Table of outward shift of the neighbours and maximum gap near the Fermi level for tin vacancies

This table gives outward shift of the neighbours and maximum gap near the Fermi level for 8 tin vacancies. Calculations done in VASP at the PBE level.

```
crystal        crystal structure                                      defect  mean outward shift of neighbours (Å)  max. gap near the Fermi level (eV)
GeSn2Te2S                   P3m1  Sn vacancy (3-fold site), cell of 23 atoms                                   0.3                               0.426
ZnCdSn2O6                     R3  Sn vacancy (site 1 of 2), cell of 39 atoms                                   0.2                               0.850
Ba2SrSn3O9                 P-3m1  Sn vacancy (site 1 of 2), cell of 29 atoms                                   0.1                               0.978
SiSn3O8                     C2/m  Sn vacancy (site 2 of 2), cell of 35 atoms                                   0.1                               1.270
Zn2GeSnO6                     R3                Sn vacancy, cell of 39 atoms                                   0.1                               1.343
HfSn3O8                     Pmmm  Sn vacancy (site 3 of 3), cell of 23 atoms                                   0.1                               1.470
ZrGeSn2O8                    I-4  Sn vacancy (4-fold site), cell of 23 atoms                                   0.1                               1.503
HfSiGe2Sn4O16               Fmmm  Sn vacancy (site 1 of 2), cell of 23 atoms                                   0.1                               1.753
```

Where the maximum gap near the Fermi level is larger, the outward shift of the neighbours is mostly smaller.